Bulk modulus, Young's modulus, density and volume per atom, computed for crystals that contain zinc

Below you'll find the bulk modulus, Young's modulus, density and volume per atom of 9 crystals that contain zinc. Everything was calculated in VASP 6.6.1 at the PBEsol level.

```
crystal             bulk modulus (GPa)  Young's modulus (GPa)  density (g/cm³)  volume per atom (Å³)
ZnGeO3 (R-3)                       186                  152.9             6.21                 9.940
Hf4Zn3SnO12 (Im-3)                 204                  226.8             8.62                11.764
MgZn2CdO4 (Cm)                     124                   88.3             5.34                12.876
MgZnCu2 (Heusler)                  103                  100.5             6.69                13.446
ZnAg6Sn (Pmm2)                     107                   76.2            10.11                17.062
ZnTe (NiAs type)                    64                   35.4             7.00                22.886
ZnBe2CdTe4 (Cm)                     52                   67.7             5.59                26.204
ZnBeHgTe3 (P3m1)                    49                   57.0             6.49                28.046
ZnCd2Te3 (Imm2)                     44                   44.3             5.82                31.987
```

Crystals with a higher bulk modulus mostly have a smaller volume per atom. It doesn't hold for Hf4Zn3SnO12 compared with ZnGeO3. Its bulk modulus is higher (204 GPa against 186 GPa), yet its volume per atom, at 11.764 Å³, is larger than that of ZnGeO3, at 9.940 Å³.

The calculations say nothing about whether each of these crystals can be made, and some of them exist only on paper.